Below you will find 14 crystals of space group Pm, together with their mean nearest-neighbour distance and density of states near the Fermi level. These numbers were calculated using CP2K and rev-vdW-DF2. The mean atomic mass in the table is not a result of the calculations. It follows directly from the chemical formula.

| crystal | mean nearest-neighbour distance (Å) | DOS within 0.2 eV of the Fermi level (states/eV per atom) | mean atomic mass (u) |
|---|---|---|---|
| TaSi3C4 | 1.816 | 0.249 | 39.2 |
| Si2GeC | 2.054 | 0.164 | 35.2 |
| Si3Ge4C | 2.212 | 0.136 | 48.3 |
| Si3Sn4C | 2.323 | 0.297 | 71.4 |
| CoNiPt2Si4 | 2.330 | 0.301 | 77.5 |
| Ga2B2Sb3As | 2.370 | 0.135 | 75.2 |
| ReMoS4 | 2.399 | 0.489 | 68.4 |
| PdPt3Si3Ge | 2.449 | 0.252 | 106.1 |
| VPtSiGe | 2.486 | 0.634 | 86.7 |
| HfTa3Si2Ge2 | 2.561 | 0.551 | 115.3 |
| ZrHfSiGe | 2.633 | 0.314 | 92.6 |
| ReSnTe2Se2 | 2.639 | 0.501 | 119.7 |
| Zr3HfSi2Ge2 | 2.660 | 0.259 | 81.7 |
| ZrHfTaSi | 2.691 | 0.900 | 119.7 |

The largest mean nearest-neighbour distance in this table is that of ZrHfTaSi, 2.691 Å, while the smallest is that of TaSi3C4, 1.816 Å. In most cases, a crystal whose mean nearest-neighbour distance is larger also has a higher mean atomic mass. Compared with PdPt3Si3Ge, Zr3HfSi2Ge2 has the larger mean nearest-neighbour distance (2.660 Å against 2.449 Å), yet its mean atomic mass of 81.7 u is lower than the 106.1 u of PdPt3Si3Ge. Comparing ReMoS4 with CoNiPt2Si4 gives another counter-example. Of the two, ReMoS4 has the larger mean nearest-neighbour distance, 2.399 Å rather than 2.330 Å, and yet the mean atomic mass of ReMoS4, 68.4 u, is lower than the 77.5 u found for CoNiPt2Si4. Two crystals can share nearly the same mean nearest-neighbour distance and still differ in mean atomic mass: Zr3HfSi2Ge2 has 2.660 Å and 81.7 u, while ZrHfTaSi has 2.691 Å and 119.7 u.